VASP was used to compute the maximum atomic spin moment and density of states near the Fermi level of 8 crystals of two elements with HSE06. The table collects the results. The crystal structures were relaxed beforehand with a different method, PBEsol.

| crystal | structure | max. spin moment of an atom (μB) | DOS within 0.2 eV of the Fermi level (states/eV per atom) |
|---|---|---|---|
| YCo2 | cubic Laves | 1.5 | 0.372 |
| FeCu | P4/mmm | 3.1 | 0.288 |
| GdZn | CsCl type | 7.1 | 0.451 |
| CoPt3 | Cu3Au type | 2.4 | 0.444 |
| Fe3N | P-6m2 | 3.1 | 0.329 |
| FeCo3 | Cu3Au type | 3.1 | 0.350 |
| MnCd2 | P4/mmm | 4.1 | 0.370 |
| MnGe | P2_13 | 3.1 | 0.365 |

There is no obvious pattern between the maximum atomic spin moment and the density of states near the Fermi level in these data. The maximum atomic spin moment ranges from 1.5 μB for YCo2 up to 7.1 μB for GdZn.